## Table of minimum direct gap and effective electron mass for crystals that contain zirconium

The following table gives minimum direct gap and effective electron mass for 12 crystals that contain zirconium, as calculated by GPAW at the PBE level. The calculations use structures previously relaxed with PBEsol.

\begin{tabular}{lrr}
\hline
crystal & minimum direct gap (eV) & electron mass (mₑ) \\
\hline
ZrSi3C4 (P3m1) & 0.54 & 0.24 \\
ZrTiGe2O6 (Fm-3m) & 1.73 & 0.28 \\
Ba2ZrTiO6 (Fm-3m) & 2.39 & 0.61 \\
ZrHfPb2O6 (P4mm) & 2.49 & 0.32 \\
ZrSnPb2O6 (Fm-3m) & 2.55 & 0.28 \\
PbZrO3 (P4mm) & 2.63 & 0.33 \\
Ba2ZrSnO6 (P4/mmm) & 2.65 & 0.32 \\
BaSrZrPbO6 (F-43m) & 2.66 & 0.38 \\
Ca2ZrTiO6 (P4mm) & 3.14 & 0.78 \\
Zr4HfO10 (I4/m) & 3.56 & 0.77 \\
Sr2ZrSnO6 (P4/m) & 3.91 & 0.45 \\
ZrHf3O8 (C222) & 4.34 & 0.63 \\
\hline
\end{tabular}

The largest value of minimum direct gap belongs to ZrHf3O8 (4.34 eV), the smallest to ZrSi3C4 (0.54 eV). In most cases, the larger the effective electron mass, the larger the minimum direct gap.

Ba2ZrTiO6 and Ba2ZrSnO6 do not follow this tendency. The effective electron mass of Ba2ZrTiO6 is larger (0.61 mₑ vs. 0.32 mₑ), yet its minimum direct gap is smaller than that of Ba2ZrSnO6 (2.39 eV vs. 2.65 eV). The 3 crystals that contain hafnium have a mean minimum direct gap of 3.46 eV. For the others, the mean is 2.47 eV. Whether each crystal can be synthesised is not determined by calculations of this kind, and some of them are hypothetical.